We report the shear modulus and minimum optical phonon frequency of 16 crystals that contain lithium, calculated at the PET-OMat-S level with UPET 0.3.1.

| crystal | structure | shear modulus (GPa) | min. optical phonon at Γ (cm⁻¹) |
|---|---|---|---|
| Li2TiWO6 | R3 | 35 | 151.6 |
| Li6CoBi2 | P-62m | 14 | 29.2 |
| LiCo2O4 | Imma | 57 | 148.7 |
| LiCdSb | P6_3mc | 14 | 37.0 |
| Li5InP | P4/mmm | 14 | 91.8 |
| CaLiP | P-62m | 38 | 147.2 |
| Li2Pb | cubic Laves | 9 | 53.4 |
| CaLi4MgSi2 | R3m | 21 | 109.4 |
| Li2NiP2O7 | Imma | 19 | 78.3 |
| Li2VSe2 | P-4m2 | 11 | 99.0 |
| LiInCdNi | F-43m | 37 | 122.6 |
| NaLiNi2O4 | C2/m | 66 | 122.2 |
| Li2GeN2 | I4/mmm | 15 | 185.7 |
| Li2CuSn | F-43m | 32 | 134.6 |
| Li4In2CoPd | R3m | 23 | 64.2 |
| Li4SiGeTe6 | Cm | 11 | 31.7 |

Across the table, the shear modulus spans from 9 GPa in Li2Pb up to 66 GPa in NaLiNi2O4. A higher minimum optical phonon frequency is, for the most part, accompanied by a higher shear modulus.

Comparing Li2GeN2 with NaLiNi2O4 illustrates a departure from the trend. With a minimum optical phonon frequency of 185.7 cm⁻¹ against 122.2 cm⁻¹, Li2GeN2 might be expected to follow the pattern, yet its shear modulus of 15 GPa is lower than the 66 GPa found for NaLiNi2O4. A mean shear modulus of 44 GPa is obtained for the 4 crystals that contain oxygen, as opposed to 20 GPa for the rest of the set.